Below are the calculated band gap and effective electron mass of 7 crystals of space group C2. The calculations used LDA as implemented in Quantum ESPRESSO. All crystals were first relaxed with PBEsol, and the calculations were then performed on the relaxed structures. The mean atomic mass is not a result of the calculations, but follows directly from the chemical formula.

| crystal | mean atomic mass (u) | band gap (eV) | electron mass (mₑ) |
|---|---|---|---|
| HfSiGeSnO8 | 43.8 | 3.253 | 0.718 |
| GeSnO4 | 42.6 | 2.372 | 0.486 |
| ScGaSi2O7 | 25.7 | 4.092 | 0.652 |
| Ge2SnO6 | 40.0 | 2.508 | 0.380 |
| SnCO4 | 32.5 | 1.286 | 0.432 |
| Ga3AsP2O12 | 29.9 | 3.697 | 0.580 |
| SiGeO4 | 27.5 | 3.996 | 0.617 |

The band gap ranges from 1.286 eV for SnCO4 to 4.092 eV for ScGaSi2O7. On the whole, mean atomic mass and band gap move in opposite directions here: where the mean atomic mass is higher, the band gap is mostly smaller. A departure from this pattern is seen for HfSiGeSnO8 and SnCO4. Their mean atomic masses are 43.8 u and 32.5 u, so HfSiGeSnO8 has the higher mean atomic mass, but the band gaps are 3.253 eV and 1.286 eV, so the band gap of HfSiGeSnO8 is larger. The mean band gap is 2.355 eV for the 4 crystals that contain tin and 3.928 eV for all other entries.